Band gaps for crystals that contain yttrium: calculated values

For 10 crystals that contain yttrium, the band gaps were calculated with PBE0@PBE, using GPAW 26.7.0, and are collected in the following table. Before these calculations, the structures were relaxed with PBEsol. The column with the mean atomic mass is given by the formula alone and is not a calculated result.

\begin{tabular}{lrrr}
\hline
crystal & structure & band gap (eV) & mean atomic mass (u) \\
\hline
Y8Te3SO8 & P4/mmm & 2.6 & 62.70 \\
LuYO3 & P2/m & 6.7 & 62.37 \\
LaLuY2O6 & Pm & 6.6 & 58.77 \\
YInN2 & R-3m & 3.4 & 57.94 \\
LaYO3 & P-3m1 & 6.5 & 55.16 \\
Li2YBiS4 & C2/m & 3.3 & 55.00 \\
KYCdN2 & P-4m2 & 1.7 & 53.69 \\
Y2O3 & P2\_1/m & 5.3 & 45.16 \\
Y2AlN3 & P6\_3mc & 3.5 & 41.14 \\
YAlO3 & R-3c & 7.8 & 32.78 \\
\hline
\end{tabular}

The band gap is largest for YAlO3 (7.8 eV) and smallest for KYCdN2 (1.7 eV). No clear tendency is found when the mean atomic mass is compared with the band gap in this set. Averaged over the 6 crystals that contain oxygen, the band gap comes to 5.9 eV. The other crystals give a mean of 3.0 eV.